Listed here are 12 films that contain manganese together with their mean nearest-neighbour distance and maximum atomic spin moment. The values were computed with PBE in the unnamed plane-wave code.

```
crystal            crystal structure                     film  mean nearest-neighbour distance (Å)  max. spin moment of an atom (μB)
Mn2In4Te3Se3(110)                  –   9 Å, Mn at the surface                                2.861                               4.4
MnPt3(111)                Cu3Au type                   11.3 Å                                2.745                               4.0
MnMoO4(001)                     P2/c                    7.5 Å                                1.840                               3.8
Mn2Fe5Ni7(001)                     –   9 Å, Mn at the surface                                2.463                               3.8
MnFe3Co(0001)                      –   8 Å, Mn at the surface                                2.420                               3.7
Ba2MnO3(001)                    C2/c                   12.7 Å                                2.194                               3.7
Ti2MnTe6(001)                      –   8 Å, Ti at the surface                                2.686                               3.1
Mn2AlAs(100)                    P2_1                    4.7 Å                                2.477                               3.1
Y5Mn5Al3Ga2(100)                   –  10 Å, Ga at the surface                                2.638                               2.9
NbMnGe2Sn2(100)                    –   8 Å, Sn at the surface                                2.678                               2.4
Ti2MnCo(110)                  P4/mmm                    4.2 Å                                2.415                               2.0
NbMnSi2Ge2(100)                    –   8 Å, Si at the surface                                2.553                               1.8
```

The mean nearest-neighbour distance ranges from 1.840 Å for MnMoO4(001) to 2.861 Å for Mn2In4Te3Se3(110). A plot of the mean nearest-neighbour distance against the maximum atomic spin moment for these crystals would show no clear trend.